**Density, band gap and lattice parameter a calculated for crystals of space group P-4m2**

The table contains 6 crystals of space group P-4m2 together with their density, band gap and lattice parameter a, which were calculated with PBEsol+U in VASP. The mean atomic mass followed from the formula and was therefore not one of the calculated results.

```
crystal	density (g/cm³)	band gap (eV)	a (Å)	mean atomic mass (u)
ZrTiS4	3.88	0.530	4.2925	44.6
ZrTiO4	5.37	2.827	3.5020	33.8
ZrTiSe4	5.66	0.162	4.5263	75.8
ZnPbTe2	6.12	0.247	4.4817	131.9
Cd2SeO	6.29	0.000	4.1199	79.9
HgZnTe2	7.00	0.177	4.4328	130.3
```

HgZnTe2 came out with the highest density, 7.00 g/cm³, and ZrTiS4 with the lowest density, 3.88 g/cm³. I found that a higher mean atomic mass usually went together with a higher density.

An exception to this was ZrTiS4: its mean atomic mass (44.6 u) was higher than that of ZrTiO4 (33.8 u), but its density (3.88 g/cm³) was lower than that of ZrTiO4 (5.37 g/cm³). The lower density of ZrTiS4 came from the space its atoms occupied. Its volume per atom was 19.044 Å³, compared with 10.474 Å³ for ZrTiO4, and this outweighed the higher atomic mass. The mean density was 4.97 g/cm³ for the 3 crystals that contain zirconium and 6.47 g/cm³ for the remaining ones. For ZrTiO4 5.37 g/cm³, ZrTiS4 3.88 g/cm³, ZrTiSe4 5.66 g/cm³, where one element was exchanged for the one below it in its group, the density showed no steady trend.